### Comparing density and mean nearest-neighbour distance across crystals of space group C2/c that contain oxygen

For 9 crystals of space group C2/c that contain oxygen, we compute the density and mean nearest-neighbour distance with SevenNet-0, using SevenNet 0.13.0, and collect the results in the table below.

| crystal | density (g/cm³) | mean nearest-neighbour distance (Å) |
|---|---|---|
| LuTaO4 | 9.7 | 1.969 |
| GaAuO3 | 8.3 | 2.007 |
| CeHfO4 | 8.2 | 2.090 |
| ScTaO4 | 7.0 | 1.962 |
| ZrMo2O8 | 4.5 | 1.861 |
| MgGeO3 | 4.3 | 1.819 |
| SrZnSi2O6 | 4.2 | 1.763 |
| MgSi2SnO6 | 3.5 | 1.722 |
| NiH2SO5 | 3.2 | 1.389 |

As a rule, the table shows a larger mean nearest-neighbour distance for crystals whose density is higher. LuTaO4 does not follow this trend. Its density is higher than that of CeHfO4 (9.7 g/cm³ against 8.2 g/cm³), but its mean nearest-neighbour distance is smaller (1.969 Å against 2.090 Å).

The calculations leave open whether each crystal can be made. Some of them are known only on paper.